# Computed defect formation energy, outward shift of the neighbours and maximum shift of a host atom across point defects in crystals that contain phosphorus

Here are defect formation energy, outward shift of the neighbours and maximum shift of a host atom for 13 point defects in crystals that contain phosphorus. Every value was calculated with MACE-MPA-0+D3(BJ), using MACE.

```
crystal     crystal structure                                                                     defect  defect formation energy (eV)  mean outward shift of neighbours (Å)  max. shift of a host atom (Å)
In4As3P                 P-43m                                                P vacancy, cell of 31 atoms                         1.627                                −0.496                          0.496
AlGa5P6                  P3m1                                  P vacancy (site 5 of 6), cell of 47 atoms                         2.777                                −0.372                          0.578
Ga5As4P                   R3m                                 Ga vacancy (site 4 of 5), cell of 29 atoms                         2.758                                −0.292                          0.316
B2SbP                    P3m1                                         P-on-Sb antisite, cell of 36 atoms                        −1.812                                −0.226                          0.236
AlInSbP                  Pmm2                                        Al-on-In antisite, cell of 32 atoms                        −0.294                                −0.147                          0.151
Ga6PN5                     Cm                                  N vacancy (site 2 of 5), cell of 23 atoms                         2.752                                −0.098                          0.382
Ga2AsP                  P-4m2  P-on-Ga antisite, +1% biaxial strain in the (001) plane, cell of 32 atoms                         1.924                                −0.072                          0.081
LaZnPO                 P4/nmm      Zn vacancy, −2.4% biaxial strain in the (001) plane, cell of 31 atoms                         1.031                                −0.067                          0.178
GaP               zinc blende                                         Ga-on-P antisite, cell of 32 atoms                         2.424                                 0.030                          0.030
Al2Ga4AsP5               Pmm2                           Ga-on-P antisite (site 2 of 5), cell of 48 atoms                         1.572                                 0.044                          0.074
AlGa5P3N3                P3m1                                        Ga-on-Al antisite, cell of 48 atoms                         1.564                                 0.054                          0.062
Ca4BiPO                  I4mm                                                O vacancy, cell of 34 atoms                         6.904                                 0.069                          0.112
AlP                  wurtzite                                         Al-on-P antisite, cell of 36 atoms                         2.184                                 0.144                          0.158
```

In general, a larger outward shift of the neighbours goes with a smaller maximum shift of a host atom in this table. An exception shows up with the Al-on-P antisite in AlP, whose outward shift of the neighbours of 0.144 Å is larger than that of the Ga-on-P antisite in GaP (0.030 Å). Its maximum shift of a host atom, 0.158 Å, is nonetheless larger than the 0.030 Å of the Ga-on-P antisite in GaP. The largest outward shift of the neighbours in the table belongs to the Al-on-P antisite in AlP at 0.144 Å, and the smallest to the P vacancy in In4As3P at −0.496 Å. For these defects, the charge is neutral and the reference for exchanged atoms is the pure elements.